Below are the minimum direct gap and ionisation energy of 8 sheets that contain selenium. Each value was computed with r2SCAN+rVV10 in the unnamed plane-wave code. Before these calculations, the structures had been relaxed with a different method, PBE+D3(BJ).

```
crystal            form  minimum direct gap (eV)  ionisation energy (eV)
Re3Se4Cl       2 layers                      1.4                     6.6
Hf4Se3S5       3 layers                      1.0                     6.2
InSe           2 layers                      1.5                     5.9
Zr3HfSe8   single layer                      0.7                     5.9
Ga3SeS2        3 layers                      2.0                     5.8
BiSbTe2Se  single layer                      1.3                     5.4
Ga3Te2Se   single layer                      1.9                     5.4
Sb2Se3         3 layers                      1.1                     5.2
```

Ga3SeS2 has the largest minimum direct gap in the table (2.0 eV). The smallest minimum direct gap is found for Zr3HfSe8 (0.7 eV). The table shows no clear relation between minimum direct gap and ionisation energy.